## Mean nearest-neighbour distance, minimum direct gap and Poisson's ratio of crystals of two elements

MS2 calculations in GPAW 26.7.0 gave the mean nearest-neighbour distance, minimum direct gap and Poisson's ratio listed here for 9 crystals of two elements.

```
crystal               mean nearest-neighbour distance (Å)  minimum direct gap (eV)  Poisson's ratio
MgO (rock salt)                                    2.1060                     5.18           0.1870
ZnO (rock salt)                                    2.1356                     2.37           0.3335
GaAs (zinc blende)                                 2.4625                     0.85           0.2498
InP (zinc blende)                                  2.5531                     1.03           0.2937
CdSe (wurtzite)                                    2.6444                     0.98           0.3713
GaSb (zinc blende)                                 2.6459                     0.42           0.2490
AlSb (zinc blende)                                 2.6688                     2.29           0.2625
Mg2Ge (antifluorite)                               2.7586                     1.47           0.1737
CdTe (wurtzite)                                    2.8104                     1.06           0.3476
```

The highest Poisson's ratio belongs to CdSe at 0.3713, the lowest Poisson's ratio to Mg2Ge at 0.1737. Across these crystals, Poisson's ratio and minimum direct gap do not follow each other in any clear way.